The table lists 12 crystals that contain cobalt with their mean nearest-neighbour distance and Fermi velocity, all calculated with r2SCAN in VASP 6.6.1.

```
crystal,structure,mean nearest-neighbour distance (Å),mean Fermi velocity (×10⁵ m/s)
CoB,NiAs type,1.96,5.468
TiCoSi,half-Heusler,2.40,1.621
TiAlCoCu,Pmm2,2.41,3.306
CoNiPt2,P3m1,2.52,3.654
TiAl2Co,R3m,2.54,2.381
CoRh,CsCl type,2.56,5.142
CoSn,NiAs type,2.58,3.692
MnInCo2,Heusler,2.60,2.998
CoNiPdPt,P2/m,2.60,3.720
TaCo2Ir,P4/mmm,2.63,3.402
NbCoAgRh,Pmmm,2.68,3.984
Ba3Co,Cmmm,3.00,2.769
```

In this table the Fermi velocity and the mean nearest-neighbour distance show no clear relation. The mean nearest-neighbour distance is largest for Ba3Co (3.00 Å) and smallest for CoB (1.96 Å).